### Values of minimum optical phonon frequency, maximum zone-centre phonon frequency without LO shift and mean nearest-neighbour distance in a set of crystals of three elements

For 16 crystals of three elements, the minimum optical phonon frequency, maximum zone-centre phonon frequency without LO shift and mean nearest-neighbour distance were calculated with MACE-MPA-0 using MACE, and the results are collected below. Unlike the calculated columns, the mean atomic mass comes from the formula.

```
crystal      structure  min. optical phonon at Γ (cm⁻¹)  max. phonon at Γ, no LO shift (cm⁻¹)  mean atomic mass (u)  mean nearest-neighbour distance (Å)
TiIr2Mo5         P-4m2                               32                                225.91                 114.0                                2.537
Sn2Se3S           R-3m                               49                                260.10                  84.4                                2.691
FeCoNi6         P4/mmm                              148                                263.94                  58.4                                2.496
IrMoSi    half-Heusler                              225                                269.54                 105.4                                2.539
Ti3Al2Ga          P2/m                              118                                309.12                  44.5                                2.796
ZrSnS4            Imma                               50                                314.12                  56.4                                2.585
Zr3HfS8             Pm                               63                                328.89                  59.1                                2.582
TaNb2P3           Immm                              -82                                330.64                  76.6                                2.463
Zr4PtSi3            Pm                               93                                355.22                  80.5                                2.604
Ca3SeO2         I4/mmm                             -104                                392.41                  38.5                                2.403
TiNiSi4           P2/c                              -81                                403.09                  36.5                                2.357
MgCrF4            Cmmm                             -196                                472.99                  25.4                                2.007
TaSbO           P2_1/c                              -45                                516.48                 106.2                                2.290
ZrNbO4          P4/nbm                               65                                600.32                  41.4                                2.025
BSbO4           P6_422                             -146                                974.60                  32.8                                1.546
CaCO3              R3m                             -125                               1413.95                  20.0                                1.514
```

IrMoSi has the highest minimum optical phonon frequency (225 cm⁻¹) and MgCrF4 the lowest minimum optical phonon frequency (-196 cm⁻¹). A higher minimum optical phonon frequency mostly goes with a larger mean nearest-neighbour distance, though not in every case. Compared with Sn2Se3S, FeCoNi6 has a higher minimum optical phonon frequency (148 cm⁻¹ versus 49 cm⁻¹) and yet a smaller mean nearest-neighbour distance (2.496 Å versus 2.691 Å). Grouping the crystals by whether they contain oxygen gives a mean minimum optical phonon frequency of -71 cm⁻¹ for the 5 that do and 38 cm⁻¹ for the others. Imaginary frequencies appear in the table with a negative sign. A structure with such a mode is not stable in the form computed.